Net spin moments per atom for a set of crystals of space group F-43m

We calculated the net spin moments per atom of 11 crystals of space group F-43m. The method was r2SCAN, and the program was VASP. The crystal structures were relaxed beforehand with PBEsol. The mean atomic mass needs no calculation. The formula fixes it.

```
crystal,net moment per atom (μB),mean atomic mass (u)
Co5O8,0.15,33
MnFe4CoO8,0.86,33
Cr4FeCuS8,0.50,42
FeMo4S8,0.31,54
FeCoNi2,1.49,58
BaSrFeBiO6,0.30,59
Al4FeHgSe8,0.29,71
MnFeCoSn,1.51,72
CoCuIr4O8,0.28,73
NbNi4Sn,0.19,74
Ta4FeS8,0.32,80
```

In this table, the net spin moment per atom and the mean atomic mass show no clear relation.